Below are calculated values of the transverse speed of sound, Poisson's ratio and bulk modulus for 11 crystals of four elements. The method throughout was PET-OMAD-S, run in UPET 0.3.1. The column of mean atomic mass comes from the chemical formula, not from the calculations.

| crystal | transverse speed of sound (km/s) | Poisson's ratio | bulk modulus (GPa) | mean atomic mass (u) |
|---|---|---|---|---|
| Hf2NbC2N (P3m1) | 3.77 | 0.231 | 253.00 | 81 |
| B5As2PN2 (R3m) | 4.47 | 0.295 | 183.54 | 26 |
| AlGaIn2P4 (Cm) | 2.92 | 0.291 | 72.19 | 56 |
| Al2Ga2SbAs3 (Pm) | 2.73 | 0.263 | 60.94 | 67 |
| BaHfInSi2 (Cmmm) | 1.77 | 0.336 | 58.61 | 97 |
| BaMgAgGe2 (I-4m2) | 2.45 | 0.227 | 53.95 | 83 |
| Zn3HgTe2Se2 (P3m1) | 1.57 | 0.360 | 50.42 | 101 |
| MgCd3Te2S2 (R3m) | 1.72 | 0.360 | 46.77 | 85 |
| Cd2HgTe2Se (P3m1) | 1.46 | 0.355 | 43.28 | 127 |
| Li2AlInSe4 (I-4) | 1.92 | 0.316 | 35.51 | 59 |
| Li4AlAgSn2 (C2/m) | 1.99 | 0.285 | 34.61 | 50 |

Where the bulk modulus is higher, the transverse speed of sound is mostly higher as well, though not in every case. It does not hold for Zn3HgTe2Se2 against Li4AlAgSn2: bulk modulus 50.42 GPa against 34.61 GPa, but transverse speed of sound 1.57 km/s against 1.99 km/s, so the transverse speed of sound of Zn3HgTe2Se2 is lower. The highest bulk modulus in the table belongs to Hf2NbC2N (253.00 GPa), and the lowest to Li4AlAgSn2 (34.61 GPa). Calculations of this kind do not show whether all of these crystals can be made, and some exist only on paper.